The table lists the band gap, ionisation energy and electron affinity of 14 sheets that contain antimony. All values were calculated with HSE06 in VASP 6.6.1. The geometry of each crystal was relaxed beforehand, using PBEsol.

| crystal | band gap (eV) | ionisation energy (eV) | electron affinity (eV) |
|---|---|---|---|
| GeSnSb4Te4Se4 | 0.51 | 5.081 | 4.6 |
| BiSb3Te3Se3 | 0.62 | 5.255 | 4.6 |
| GeSnSb4Se8 | 0.69 | 5.364 | 4.7 |
| BiSb3TeSe5 | 1.00 | 5.734 | 4.7 |
| CdBiSbTe4 | 1.01 | 5.243 | 4.2 |
| BiSb5Se9 | 1.02 | 5.725 | 4.7 |
| PbSb2Te4 | 1.15 | 5.329 | 4.2 |
| Bi3SbTeSe5 | 1.21 | 6.036 | 4.8 |
| ScSb2Se4Br | 1.55 | 5.627 | 4.1 |
| CuSbBr4 | 1.92 | 5.949 | 4.0 |
| AgSbBr4 | 2.42 | 6.792 | 4.4 |
| SbBrO | 2.57 | 7.255 | 4.7 |
| ScSbI6 | 3.06 | 6.509 | 3.4 |
| Sb2O3 | 4.65 | 6.405 | 1.8 |

The band gap and the ionisation energy tend to rise together. Where the band gap is larger, the ionisation energy is mostly higher too. Compare PbSb2Te4 with BiSb3TeSe5. The band gap is larger for PbSb2Te4 (1.15 eV) than for BiSb3TeSe5 (1.00 eV). Still, the ionisation energy of PbSb2Te4 is lower, at 5.329 eV against 5.734 eV. At the top of the range in ionisation energy stands SbBrO, with 7.255 eV. At the bottom stands GeSnSb4Te4Se4, with 5.081 eV.